A table of density, lattice parameter a and formation energy for crystals with the cubic perovskite structure that contain sulfur

Using UPET with PET-OMat-S, the density, lattice parameter a and formation energy of 7 crystals with the cubic perovskite structure that contain sulfur were calculated, and they are listed in the following table. The mean atomic mass is taken from the formula, so it is not an output of the calculations.

```
crystal  density (g/cm³)  a (Å)  mean atomic mass (u)  formation energy (eV/atom)
YMnS3              4.117  4.592                  48.0                       -0.93
YTiS3              3.795  4.671                  46.6                       -1.26
LaFeS3             5.079  4.565                  58.2                       -1.08
YCoS3              4.523  4.475                  48.8                       -0.75
PrFeS3             5.142  4.557                  58.6                       -0.94
NdFeS3             5.237  4.546                  59.3                       -0.91
YFeS3              4.353  4.513                  48.2                       -0.76
```

The lattice parameter a of YTiS3, 4.671 Å, is the largest value in the table, and that of YCoS3, 4.475 Å, is the smallest. As a tendency, the formation energy decreases as the lattice parameter a increases, so crystals with a larger lattice parameter a mostly show a lower formation energy. The tendency does not hold for YMnS3 and LaFeS3. Although the lattice parameter a of YMnS3 is larger (4.592 Å against 4.565 Å), its formation energy is higher (-0.93 eV/atom against -1.08 eV/atom).